For 6 crystals that contain cobalt, the density, shear modulus and Poisson's ratio were calculated with r2SCAN using the unnamed code, and the results are collected in the following table.

```json
[
  {"crystal": "Al4Co2CuRu (I4/mmm)", "density (g/cm³)": 6.7, "shear modulus (GPa)": 112.0, "Poisson's ratio": 0.250},
  {"crystal": "Sc2AlCo (P4/mmm)", "density (g/cm³)": 4.1, "shear modulus (GPa)": 48.9, "Poisson's ratio": 0.260},
  {"crystal": "Al3CoAg (P3m1)", "density (g/cm³)": 5.4, "shear modulus (GPa)": 77.0, "Poisson's ratio": 0.246},
  {"crystal": "V7Co (I4/mmm)", "density (g/cm³)": 6.8, "shear modulus (GPa)": 61.8, "Poisson's ratio": 0.364},
  {"crystal": "Ti3Co4Pt (R-3m)", "density (g/cm³)": 9.5, "shear modulus (GPa)": 70.8, "Poisson's ratio": 0.352},
  {"crystal": "Al4CoRu3 (Im-3m)", "density (g/cm³)": 7.6, "shear modulus (GPa)": 118.4, "Poisson's ratio": 0.266}
]
```

The density and the Poisson's ratio tend to rise together: most crystals with a higher density also have a higher Poisson's ratio. A case that does not fit is that of Al4Co2CuRu and Sc2AlCo. The density is 6.7 g/cm³ for Al4Co2CuRu and 4.1 g/cm³ for Sc2AlCo, and the Poisson's ratio is 0.250 and 0.260, so the crystal with the higher density here has the lower Poisson's ratio. The crystals Al4Co2CuRu and V7Co have nearly the same density (6.7 g/cm³ and 6.8 g/cm³), but clearly different values of Poisson's ratio (0.250 and 0.364). In this set, Ti3Co4Pt stands at the top in density, with 9.5 g/cm³, and Sc2AlCo at the bottom, with 4.1 g/cm³.